**Mean nearest-neighbour distance, density of states near the Fermi level and density across a set of crystals of space group P6/mmm**

The table lists mean nearest-neighbour distance, density of states near the Fermi level and density for 7 crystals of space group P6/mmm, all calculated with PW91 in SIESTA.

```
crystal  mean nearest-neighbour distance (Å)  DOS within 0.2 eV of the Fermi level (states/eV per atom)  density (g/cm³)
LaPt5                                   2.79                                                        0.7             16.2
LaGa2                                   2.79                                                        0.5              6.3
LaPd5                                   2.77                                                        0.9              9.9
CaPd5                                   2.75                                                        0.9              8.6
LaIr5                                   2.74                                                        1.3             16.8
LaCo5                                   2.53                                                        1.6              8.3
LaNi5                                   2.53                                                        1.0              8.4
```

Replacing one element by the next heavier member of its group, as in LaNi5 2.53 Å, LaPd5 2.77 Å, LaPt5 2.79 Å, raises the mean nearest-neighbour distance at every step. Crystals with a higher density of states near the Fermi level mostly have a smaller mean nearest-neighbour distance, though not without exceptions. Compare LaIr5 with LaNi5: LaIr5 has the higher density of states near the Fermi level, 1.3 states/eV per atom against 1.0 states/eV per atom, and still its mean nearest-neighbour distance (2.74 Å) is larger than that of LaNi5 (2.53 Å).